For 11 point defects in crystals that contain oxygen we calculated the maximum gap near the Fermi level and maximum atomic spin moment with mBJ in VASP 6.6.1. The values are set out in the following table. Relaxed structures from r2SCAN served as the starting point for these calculations.

| crystal | crystal structure | defect | max. gap near the Fermi level (eV) | max. spin moment of an atom (μB) |
|---|---|---|---|---|
| SiO2 | P3_221 | 16.7% Sb | 2.341 | 0.3 |
| LiNbO3 | R3c | Li vacancy, cell of 39 atoms | 3.618 | 0.2 |
| Sr2NiMoO6 | I4/m | 8.33% N | 0.523 | 1.8 |
| SnSiO4 | Cmmm | 12.5% N | 3.779 | 0.7 |
| Al2O3 | C2/m | Al vacancy (4-fold site), cell of 29 atoms | 2.730 | 0.8 |
| Na3ClO | Pm-3m | S-doped, cell of 40 atoms | 4.858 | 0.1 |
| ZrHfO4 | Pmn2_1 | Sc-doped, cell of 24 atoms | 4.415 | 0.2 |
| GeO2 | rutile | 6.25% P | 2.118 | 0.5 |
| Li3AlGa2O6 | C2/m | Ni-doped, cell of 48 atoms | 1.030 | 1.0 |
| SiGe3O8 | P2 | In-doped, cell of 24 atoms | 3.180 | 0.4 |
| NbAsO5 | P4/nmm | Mo-doped, cell of 28 atoms | 2.857 | 0.6 |

Crystals whose maximum atomic spin moment is larger mostly show a smaller maximum gap near the Fermi level. Compare SnSiO4 with 12.5% N with SiO2 with 16.7% Sb: maximum atomic spin moment 0.7 μB against 0.3 μB, maximum gap near the Fermi level 3.779 eV against 2.341 eV. Here the larger maximum atomic spin moment comes with a larger maximum gap near the Fermi level, contrary to the tendency. At the top of the range for maximum gap near the Fermi level is S-doped Na3ClO, with 4.858 eV. At the bottom is Sr2NiMoO6 with 8.33% N, with 0.523 eV.